This section reports calculated density of states near the Fermi level and work function for 15 films with (111) faces. All values come from PBE calculations carried out in GPAW. Each structure had already been relaxed with PBEsol, and these calculations were performed on the resulting geometries.

```
crystal        crystal structure                     film  DOS within 0.2 eV of the Fermi level (states/eV per atom)  work function (eV)
V2Co3Si4(111)                  –    9 Å, V at the surface                                                      0.494                 3.3
Ta2Nb7(111)                    –   8 Å, Ta at the surface                                                      1.251                 3.8
Cu2Ru3(111)                    –  11 Å, Cu at the surface                                                      0.912                 4.5
Ta6Au(111)                     –  13 Å, Au at the surface                                                      1.195                 4.6
Ag2Au3(111)                    –  12 Å, Ag at the surface                                                      0.288                 4.6
RuGe2(111)                     –  14 Å, Ge at the surface                                                      0.655                 4.6
Rh2P(111)           antifluorite                   12.7 Å                                                      0.465                 4.6
Ru2SiGe3(111)                  –  14 Å, Si at the surface                                                      0.678                 4.8
Au(111)                      fcc                    9.4 Å                                                      0.248                 4.9
Au2Ru3(111)                    –  11 Å, Au at the surface                                                      0.797                 4.9
FePd3(111)            Cu3Au type                    8.8 Å                                                      0.793                 5.0
Ru(111)                        –  11 Å, Ru at the surface                                                      1.240                 5.0
Co(111)                        –   8 Å, Co at the surface                                                      0.742                 5.0
CoPt(111)                      –   8 Å, Pt at the surface                                                      0.898                 5.3
Ir3Mo(111)            Cu3Au type                   11.1 Å                                                      0.694                 5.3
```

The highest density of states near the Fermi level in the table belongs to Ta2Nb7(111) (1.251 states/eV per atom). The lowest density of states near the Fermi level belongs to Au(111) (0.248 states/eV per atom). There is no evident trend linking the density of states near the Fermi level to the work function across these entries.